Calculated band gaps of crystals of space group Cmmm that contain oxygen

Table contents: band gaps of 10 crystals of space group Cmmm that contain oxygen, from SCAN calculations performed with GPAW. Geometries were taken from a preceding PBEsol relaxation. Unlike the other columns, the mean atomic mass follows from the chemical formula rather than from calculation.

| crystal | band gap (eV) | mean atomic mass (u) |
|---|---|---|
| LuTaO4 | 3.141 | 70 |
| GeSnO4 | 1.548 | 43 |
| HfGeO4 | 2.146 | 53 |
| TiGeO4 | 1.717 | 31 |
| YTaO4 | 3.157 | 56 |
| TiSiO4 | 1.547 | 23 |
| HfSnO4 | 2.999 | 60 |
| ZrGeO4 | 1.909 | 38 |
| TiVO4 | 0.000 | 27 |
| SnSiO4 | 2.864 | 35 |

The data show a general trend of mean atomic mass rising with band gap. Compared with GeSnO4, SnSiO4 has a larger band gap (2.864 eV against 1.548 eV), while its mean atomic mass is lower (35 u against 43 u). The homologous series TiGeO4 1.717 eV, ZrGeO4 1.909 eV, HfGeO4 2.146 eV shows a monotonic increase of band gap.